**Minimum direct gap and formation energy for a set of crystals of space group P4/mmm**

Listed below are the minimum direct gap and formation energy of 7 crystals of space group P4/mmm. All values were obtained from calculations with AM05 in SIESTA. Some of the crystals considered here exist only on paper, and calculations of this kind give no indication of whether all of them can be made.

| crystal | minimum direct gap (eV) | formation energy (eV/atom) |
|---|---|---|
| KSnI2Br | 0.18 | -1.13 |
| Mg3ZnSe4 | 0.89 | -1.04 |
| KCuCl2 | 1.15 | -0.92 |
| Mg3ZnS4 | 1.69 | -1.20 |
| BaSr2Ti3O9 | 2.08 | -3.37 |
| Sr2ZrTiO6 | 2.12 | -3.29 |
| Mg3ZnO4 | 3.43 | -2.41 |

For most entries, a higher formation energy is accompanied by a smaller minimum direct gap. This does not hold for KCuCl2 and KSnI2Br. The formation energy of KCuCl2 is higher (-0.92 eV/atom against -1.13 eV/atom), but its minimum direct gap is larger (1.15 eV against 0.18 eV).